### Defect formation energy and outward shift of the neighbours of selected point defects in crystals that contain nitrogen

The table lists the defect formation energy and outward shift of the neighbours of 13 point defects in crystals that contain nitrogen, calculated with SevenNet-l3i5 in SevenNet.

```
crystal,crystal structure,defect,defect formation energy (eV),mean outward shift of neighbours (Å)
ZnN6,C2,"N vacancy (site 6 of 8), cell of 41 atoms",-0.94,-0.418
Al2PN,P3m1,"P vacancy, −2% biaxial strain in the (0001) plane, cell of 35 atoms",1.20,-0.185
Al7GaN8,Cm,"N vacancy (site 5 of 8), cell of 31 atoms",6.43,-0.079
ZrHf3N4,I4/mmm,"N vacancy (next to 4 Hf and 2 Zr), cell of 31 atoms",3.11,-0.010
Hf4C3N,Pm-3m,"N-on-C antisite, cell of 32 atoms",-1.72,0.021
TaNb5N6,Pmm2,"N vacancy (site 3 of 4), cell of 23 atoms",3.60,0.027
HfTi2N3,P2/m,"N vacancy (site 3 of 4), cell of 23 atoms",3.10,0.052
TaNbCN,P-6,"Nb vacancy (6-fold site), cell of 35 atoms",4.87,0.080
Zr2Hf3N5,R-3m,"Zr vacancy, cell of 29 atoms",2.75,0.096
Zr2HfCN2,P3m1,"Hf vacancy, cell of 23 atoms",5.32,0.106
SiGe5N8,R-3m,"Ge vacancy (6-fold site), cell of 27 atoms",7.89,0.122
Hf5N5O2,C2/m,"Hf vacancy (next to 5 N and 1 O), cell of 35 atoms",4.91,0.162
Si3Ge3N8,C2,"Si vacancy (site 2 of 2), cell of 27 atoms",10.18,0.184
```

Where the defect formation energy is higher, the outward shift of the neighbours is mostly larger too. The tendency does not hold for the N vacancy in Al7GaN8 and the Zr vacancy in Zr2Hf3N5. Although the N vacancy in Al7GaN8 has the higher defect formation energy of the two (6.43 eV, 2.75 eV), its outward shift of the neighbours of -0.079 Å is smaller than the 0.096 Å of the Zr vacancy in Zr2Hf3N5. The extremes of outward shift of the neighbours are the Si vacancy in Si3Ge3N8 with 0.184 Å and the N vacancy in ZnN6 with -0.418 Å.

All defects are taken as neutral, with energies referred to the pure elements for the atoms exchanged.